Comparing elastic constant C11 and elastic constant C12 in crystals of space group R3m

Each row is one of 8 crystals of space group R3m, with its elastic constant C11 and elastic constant C12 as calculated with SevenNet-l3i5 in SevenNet.

| crystal | C11 (GPa) | C12 (GPa) |
|---|---|---|
| SiGePbC | 193 | 68.9 |
| TiTa3NbC5 | 502 | 174.9 |
| Zn5Hg2TeS6 | 83 | 43.8 |
| Zn2Ge2C3 | 205 | 123.0 |
| ScZnAlO4 | 266 | 134.2 |
| In5Sb4As | 58 | 30.8 |
| Zr2HfCrN4 | 327 | 195.0 |
| Zn2Cd3Te5 | 60 | 27.3 |

Nothing in the table has an elastic constant C11 above that of TiTa3NbC5, 502 GPa, or below that of In5Sb4As, 58 GPa. Broadly, crystals with a higher elastic constant C12 also have a higher elastic constant C11, though not every pair follows this.

Take In5Sb4As and Zn2Cd3Te5, though. The elastic constant C12 of In5Sb4As is higher, 30.8 GPa to 27.3 GPa, but its elastic constant C11, at 58 GPa, is lower than the 60 GPa of Zn2Cd3Te5. The 3 crystals that contain carbon have a mean elastic constant C11 of 300 GPa, and the rest a mean of 159 GPa.